Table of density and electronic permittivity for crystals of three elements

For 11 crystals of three elements, density and electronic permittivity as calculated with r2SCAN using the unnamed code.

\begin{tabular}{lrr}
\hline
crystal & density (g/cm³) & electronic relative permittivity \\
\hline
MgBe2As2 (P-3m1) & 4.02 & 9.39 \\
Al2GeSe (I-42d) & 3.60 & 9.22 \\
B4As3P (Cm) & 4.72 & 9.05 \\
Al3AsP2 (P3m1) & 2.83 & 7.60 \\
HfTi3O8 (P-42m) & 6.16 & 6.41 \\
ZnBe3Se4 (P-43m) & 4.57 & 5.77 \\
BaPb3O4 (I4mm) & 7.99 & 5.35 \\
Au2BrCl (I4\_1md) & 7.67 & 4.81 \\
LiInS2 (Pna2\_1) & 3.37 & 4.58 \\
HfSnO4 (Cm) & 6.99 & 3.71 \\
NaLiH2 (P4/mmm) & 1.18 & 3.19 \\
\hline
\end{tabular}

Here, knowing electronic permittivity says little about density. BaPb3O4 has the highest density (7.99 g/cm³), and NaLiH2 has the lowest density (1.18 g/cm³).